### Calculated minimum direct gap and effective electron mass for crystals that contain arsenic

We calculated the minimum direct gap and effective electron mass for 16 crystals that contain arsenic, using PBEsol in VASP, and collected the results in the table that follows. The mean atomic mass isn't a result of the calculations. It follows directly from the formula.

```
crystal,mean atomic mass (u),minimum direct gap (eV),electron mass (mₑ)
AlGa3InAs5 (Imm2),73,0.368,0.029
Al5Sb3As2 (R3m),65,0.369,0.094
AlIn4As3P2 (I-4m2),77,0.374,0.032
GaAsP2Se6 (P2_1),68,0.443,0.623
Y4AlGaAs6 (P3m1),75,0.523,0.101
Al7Sb2As4P (R3m),55,0.711,0.342
Ba2CaAs2 (Cmc2_1),93,0.788,0.353
Lu3AsSe3 (R3m),120,0.802,0.450
Ga4InAsP4 (R3m),59,0.820,0.098
Na4ZnAsP (R3m),38,0.824,0.175
Al3SbAs2 (Imm2),59,0.975,0.323
TaAsO4 (Cmmm),53,0.984,0.316
Al2SbAs (C222),63,1.045,0.206
Al2Ga4AsP5 (Pmm2),47,1.452,0.359
PbSbAsO6 (P-31c),56,2.380,0.364
NaAsCO (R3m),31,3.009,0.643
```

Of all the crystals here, the minimum direct gap is largest for NaAsCO (3.009 eV) and smallest for AlGa3InAs5 (0.368 eV). Looking across the table, a higher mean atomic mass tends to come with a smaller minimum direct gap.

The tendency does not hold for every pair. Lu3AsSe3 has the higher mean atomic mass (120 u against 65 u for Al5Sb3As2), yet its minimum direct gap of 0.802 eV is larger than that of Al5Sb3As2, at 0.369 eV. The mean atomic mass of Al7Sb2As4P is 55 u and that of PbSbAsO6 is 56 u, about the same. Their minimum direct gaps, though, come out quite different: 0.711 eV and 2.380 eV.